This table holds calculated formation energy, mean nearest-neighbour distance and density for 11 crystals of space group Cm. The method was MACE-MPA-0+D3(BJ), and the program was MACE 0.3.16. The column of mean atomic mass needs no calculation. The formula fixes it.

```
crystal      mean atomic mass (u)  formation energy (eV/atom)  mean nearest-neighbour distance (Å)  density (g/cm³)
Sc2GaInO6                      37                     -2.7833                                1.953            4.811
GeSn3O8                        46                     -1.7264                                1.945            5.732
MgZn3Cd2O6                     45                     -1.6325                                2.019            5.584
Hf4Se3S5                       93                     -1.5855                                2.557            6.854
Sc3Al4GaN8                     27                     -1.4584                                1.930            3.717
YSc4In2N7                      43                     -1.4137                                2.247            5.864
Y2Bi2Te3Se3                   122                     -1.0360                                2.932            6.566
W3SeS5                         88                     -0.8881                                2.421            7.999
Ga8AsP7                        53                     -0.4009                                2.362            4.292
Sb2Te2S                       106                     -0.1440                                2.746            6.131
GePbN2O                        65                     -0.0750                                1.903            6.585
```

A larger mean nearest-neighbour distance usually goes with a higher mean atomic mass in this table. YSc4In2N7 goes against this. Its mean nearest-neighbour distance is larger than that of GePbN2O (2.247 Å against 1.903 Å). Yet its mean atomic mass is lower (43 u against 65 u). Of all entries, Y2Bi2Te3Se3 shows the largest mean nearest-neighbour distance, 2.932 Å. At the other end is GePbN2O, with 1.903 Å.

Not every crystal here is known to be makeable. Some exist only on paper. These calculations do not settle that question.